This report covers 14 point defects in crystals that contain germanium. For each of them I calculated the maximum atomic spin moment and maximum gap near the Fermi level with HSE06 in the unnamed plane-wave code, and the table gives the values. The starting point was a set of structures relaxed earlier with PBE.

\begin{tabular}{lrrrr}
\hline
crystal & crystal structure & defect & max. spin moment of an atom (μB) & max. gap near the Fermi level (eV) \\
\hline
Si7Ge6Sn & R3m & H interstitial, cell of 43 atoms & 0.0 & 0.4 \\
GeSnO4 & P2\_1/c & Ge vacancy, cell of 35 atoms & 0.7 & 1.0 \\
Ge3N4 & Fd-3m & C-doped, cell of 28 atoms & 0.4 & 1.5 \\
SiGeO4 & P2\_1/c & Bi-doped, cell of 48 atoms & 0.2 & 1.6 \\
Si3Ge3N8 & Pm & Si vacancy (site 2 of 3), cell of 27 atoms & 0.7 & 2.0 \\
Ti3GeO8 & P2/m & Ti vacancy (site 1 of 2), cell of 47 atoms & 0.7 & 2.1 \\
Si3GeO8 & P2/m & Bi-doped, cell of 48 atoms & 0.2 & 2.1 \\
Si2GeN4 & I-42d & Si vacancy, cell of 27 atoms & 0.5 & 2.1 \\
Si2GeSnO8 & Cmmm & Si vacancy, cell of 23 atoms & 0.7 & 2.3 \\
Zn2GeSnO6 & R3 & N-doped, cell of 40 atoms & 0.6 & 2.6 \\
ZnCdGeSnO6 & R3 & Al-doped, cell of 40 atoms & 0.1 & 3.0 \\
Ge2SiN4 & Pm & In-doped, cell of 42 atoms & 0.4 & 3.1 \\
Mg2TiGeO6 & R3 & F-doped, cell of 40 atoms & 0.6 & 3.8 \\
Si2GeO6 & C2 & B-doped, cell of 36 atoms & 0.3 & 5.0 \\
\hline
\end{tabular}

B-doped Si2GeO6 comes out with the largest maximum gap near the Fermi level in the table, 5.0 eV, while the smallest maximum gap near the Fermi level, 0.4 eV, belongs to the H interstitial in Si7Ge6Sn. As far as these results go, there is no clear link between maximum gap near the Fermi level and maximum atomic spin moment.